The following table holds calculated values. It gives the maximum atomic spin moment and formation energy for 9 crystals of space group R-3m that contain oxygen. The calculations used PBE+U in VASP 6.6.1.

```
crystal     max. spin moment of an atom (μB)  formation energy (eV/atom)
Rb2CrPd3O6                              2.93                       −1.47
Mn3Ni3O8                                4.30                       −1.58
Li4MnNi3O8                              3.10                       −1.73
Li2Cr3BiO8                              2.94                       −2.15
Rb2MnW3O12                              3.00                       −2.22
CaV3NiO8                                1.77                       −2.41
Ba4VOs2O12                              1.64                       −2.49
CaNb2V2O11                              0.00                       −2.83
BaSr2V2O8                               0.00                       −3.03
```

The table shows a tendency. The formation energy mostly grows with the maximum atomic spin moment. Compare Li4MnNi3O8 with Rb2CrPd3O6. The maximum atomic spin moment is larger for Li4MnNi3O8 (3.10 μB against 2.93 μB). The formation energy is lower for Li4MnNi3O8 (−1.73 eV/atom against −1.47 eV/atom). This runs against the tendency. In maximum atomic spin moment, Rb2CrPd3O6 and Li2Cr3BiO8 hardly differ (2.93 μB and 2.94 μB). In formation energy they differ clearly (−1.47 eV/atom and −2.15 eV/atom).